The table listed the mean nearest-neighbour distance and band gap of 12 crystals that contain oxygen, calculated with PBE in Quantum ESPRESSO.

```
crystal      structure  mean nearest-neighbour distance (Å)  band gap (eV)
BaBiO3            C2/m                               2.2894           0.00
CdCoO2            Pmmm                               2.2577           0.00
HfMnFe4O8        F-43m                               2.0139           0.00
BaMgTeO            R3m                               2.6979           1.15
HfNb2GeO8           Cm                               1.9362           1.47
TiSiO4         P-42_1m                               1.8145           1.61
ScHO              Fddd                               2.0621           1.67
Sr4ZrTi3O12      Im-3m                               2.1396           2.08
ZnBeO2              Cm                               1.7431           2.68
BaTiAlBO6           R3                               1.7212           3.86
NaGaSi2O6         C2/c                               1.7405           4.18
MgP2O6            C2/c                               1.5849           5.55
```

The largest mean nearest-neighbour distance was calculated for BaMgTeO, at 2.6979 Å, and the smallest mean nearest-neighbour distance for MgP2O6, at 1.5849 Å. Crystals with a larger band gap tended to have a smaller mean nearest-neighbour distance. The tendency did not hold for Sr4ZrTi3O12 and HfNb2GeO8. With a larger band gap (2.08 eV against 1.47 eV), Sr4ZrTi3O12 nevertheless had the larger mean nearest-neighbour distance of the two (2.1396 Å against 1.9362 Å).

Measured band gaps are usually larger than those obtained with PBE, and the values recorded here were read with this in mind.